The following table presents calculated values of the product of resistivity and mean free path, lattice parameter a and c-axis phonon-limited resistivity at 300 K for 10 crystals of space group P-6m2 that contain nitrogen. The calculations were performed in the unnamed code with PBEsol.

| crystal | resistivity × mean free path (×10⁻¹⁶ Ω m²) | a (Å) | c-axis phonon-limited resistivity at 300 K (μΩ cm) |
|---|---|---|---|
| Nb2WCN2 | 24.47 | 2.9288 | 174.04 |
| TiTa2N3 | 16.99 | 2.9114 | 106.65 |
| TiW2CN2 | 25.76 | 2.8657 | 74.38 |
| Ta2NbCN2 | 13.77 | 2.9611 | 66.44 |
| TaVN2 | 19.15 | 2.8378 | 22.63 |
| TaMo2CN2 | 13.09 | 2.8932 | 13.82 |
| HfTaN2 | 12.97 | 3.0174 | 13.38 |
| ZrTaN2 | 12.50 | 3.0359 | 13.22 |
| Ti2CN | 13.21 | 3.5219 | 8.47 |
| V2CN | 7.94 | 3.3911 | 6.94 |

A tendency can be observed for the product of resistivity and mean free path to be larger in crystals whose c-axis phonon-limited resistivity at 300 K is higher, though not without exceptions. Compared with Ti2CN, HfTaN2 has the higher c-axis phonon-limited resistivity at 300 K (13.38 μΩ cm against 8.47 μΩ cm) and nevertheless the smaller product of resistivity and mean free path (12.97 ×10⁻¹⁶ Ω m² against 13.21 ×10⁻¹⁶ Ω m²), contrary to the tendency. Of the crystals in the table, TiW2CN2 has the largest product of resistivity and mean free path (25.76 ×10⁻¹⁶ Ω m²) and V2CN the smallest (7.94 ×10⁻¹⁶ Ω m²).